### Calculated density and maximum atomic spin moment across crystals that contain zirconium

Here we have 15 crystals that contain zirconium. Their density and maximum atomic spin moment were computed with PBEsol, using VASP 6.6.1.

| crystal | structure | density (g/cm³) | max. spin moment of an atom (μB) |
|---|---|---|---|
| ZrHf2TiVN5 | Imm2 | 9.7 | 0.90 |
| ZrRu2Pb3O9 | Cmmm | 9.1 | 1.21 |
| ZrRuPb2O6 | I4mm | 8.9 | 1.36 |
| ZrHf2MoO8 | P-42m | 8.7 | 1.61 |
| ZrTiFe2Pb2Bi2O12 | C2 | 7.8 | 3.88 |
| ZrV3N4 | Cmmm | 6.7 | 0.42 |
| LaNdZr2O7 | Imma | 6.3 | 2.83 |
| ZrTiCrC | P-6m2 | 6.0 | 2.39 |
| ZrCu2SiO6 | R3 | 5.7 | 0.61 |
| ZrTi2NbO8 | P-4m2 | 5.5 | 0.29 |
| Zr4MnAl7 | Amm2 | 4.9 | 2.44 |
| ZrHfVS6 | P3m1 | 4.9 | 1.55 |
| ZrCrAgS4 | P2_1/m | 4.8 | 2.72 |
| ZrCrAgS4 | Imma | 4.6 | 2.77 |
| Zr2HfVS8 | C222 | 4.3 | 1.02 |

For these crystals, the density does not follow the maximum atomic spin moment in any consistent way. Looking at the maximum atomic spin moment, ZrTiFe2Pb2Bi2O12 sits at the top with 3.88 μB, while ZrTi2NbO8 is at the bottom with 0.29 μB. The 3 crystals that contain chromium have a mean maximum atomic spin moment of 2.63 μB, and the others one of 1.51 μB.